The following minimum direct gap, density and mean nearest-neighbour distance values were obtained from unnamed-code calculations with PBE+D3(BJ). The set comprised 6 crystals of space group P3m1 that contain nitrogen.

| crystal | minimum direct gap (eV) | density (g/cm³) | mean nearest-neighbour distance (Å) |
|---|---|---|---|
| SiGeN2 | 1.462 | 4.054 | 1.82 |
| TiPbN2 | 0.484 | 6.888 | 2.01 |
| ZrPbN2 | 0.992 | 6.928 | 2.13 |
| SiPbN2 | 1.272 | 7.274 | 1.89 |
| SiGePb2N4 | 1.525 | 7.517 | 1.93 |
| HfPbN2 | 1.090 | 8.856 | 2.12 |

ZrPbN2 came out with the largest mean nearest-neighbour distance, 2.13 Å. At the other end, SiGeN2 gave 1.82 Å. In most cases, the crystals with the larger minimum direct gap showed the smaller mean nearest-neighbour distance. Against the tendency, ZrPbN2 shows a larger minimum direct gap than TiPbN2 (0.992 eV vs. 0.484 eV), while its mean nearest-neighbour distance is larger (2.13 Å vs. 2.01 Å).